This page gives calculated surface energy, electron affinity, ionisation energy and minimum direct gap for 8 films that contain silicon. The calculations were done in GPAW at the r2SCAN level.

| crystal | crystal structure | film | surface energy (J/m²) | electron affinity (eV) | ionisation energy (eV) | minimum direct gap (eV) |
|---|---|---|---|---|---|---|
| TiSiC2(11-20) | P3m1 | 9.7 Å | 1.992 | 3.15 | 4.300 | 1.161 |
| HfSiC2(11-20) | P3m1 | 8.4 Å | 1.502 | 2.43 | 3.871 | 1.549 |
| SiGeO4(001) | P2/c | 7.0 Å | 1.780 | 3.93 | 7.527 | 3.596 |
| Si2GeN4(010) | P2_1/m | 7.4 Å | 2.727 | 4.69 | 6.021 | 1.335 |
| Mg2Si(110) | antifluorite | 4.5 Å | 0.822 | 3.02 | 3.881 | 0.858 |
| Rb2SiF6(110) | Fm-3m | 8.9 Å | 0.209 | 0.89 | 8.496 | 7.609 |
| Ca2Si(111) | antifluorite | 8.3 Å | 0.547 | 1.84 | 2.892 | 1.145 |
| MgSiN2(11-20) | R-3m | 7.1 Å | 2.573 | 2.47 | 4.256 | 1.787 |

There is a rough trend that the electron affinity is larger where the surface energy is higher. MgSiN2(11-20) and SiGeO4(001) do not follow this. The surface energy of MgSiN2(11-20) is higher (2.573 J/m² versus 1.780 J/m²), but its electron affinity of 2.47 eV is smaller than the 3.93 eV of SiGeO4(001). Si2GeN4(010) comes out with the highest surface energy, at 2.727 J/m², while Rb2SiF6(110) has the lowest surface energy, at 0.209 J/m².